The table below lists the band gap, refractive index and minimum optical phonon frequency of 6 crystals that contain barium, all calculated with r2SCAN in the unnamed plane-wave code.

| crystal | band gap (eV) | long-wavelength refractive index | min. optical phonon at Γ (cm⁻¹) |
|---|---|---|---|
| Ba2ScTaO6 (P4/mmm) | 1.50 | 2.2 | -100 |
| BaCdSO (Cmcm) | 2.21 | 2.2 | -34 |
| BaC2 (C2/m) | 2.44 | 1.8 | 42 |
| Ba2LaTaO6 (C2/m) | 4.13 | 2.1 | 62 |
| BaCu2O2 (I4_1/amd) | 1.58 | 2.4 | 50 |
| BaIF (P4/nmm) | 4.53 | 1.9 | 65 |

The minimum optical phonon frequency and the band gap tend to rise together: where the minimum optical phonon frequency is higher, the band gap is mostly larger too. This is not without exceptions. BaCu2O2, whose minimum optical phonon frequency of 50 cm⁻¹ is higher than that of BaCdSO (-34 cm⁻¹), has a band gap of 1.58 eV, which is smaller than the 2.21 eV of BaCdSO. Among the entries, BaIF has the largest band gap at 4.53 eV, while Ba2ScTaO6 has the smallest, at 1.50 eV. The phonon frequencies are listed with imaginary values written as negative numbers, so any negative entry shows that the structure is unstable in this form.